### Table of density and shear modulus for crystals that contain arsenic

Below are the density and shear modulus of 10 crystals that contain arsenic. They were calculated with GFN1-xTB. The program was tblite.

```
crystal,structure,density (g/cm³),shear modulus (GPa)
Al2Ga3SbAs4,R3m,4.7,23.63
Al2Ga4As5P,P1,4.5,31.38
Al2Ga2AsP3,Pmm2,3.4,34.64
AlGa3SbAs2P,Pm,4.6,29.02
B5SbAs2P2,I-4m2,4.9,117.71
In3TlAs4,P3m1,6.1,15.93
B4SbAsP2,R3m,4.7,115.59
Al2InAsP4,P3m1,3.4,18.84
Al8As7P,P3m1,3.7,29.05
AlGa5As4P2,P1,4.4,29.94
```

Consider the 7 crystals that contain aluminium. Their density has a mean of 4.1 g/cm³. The other crystals have a mean density of 5.2 g/cm³. Sorting these crystals by density gives no clear pattern in the shear modulus.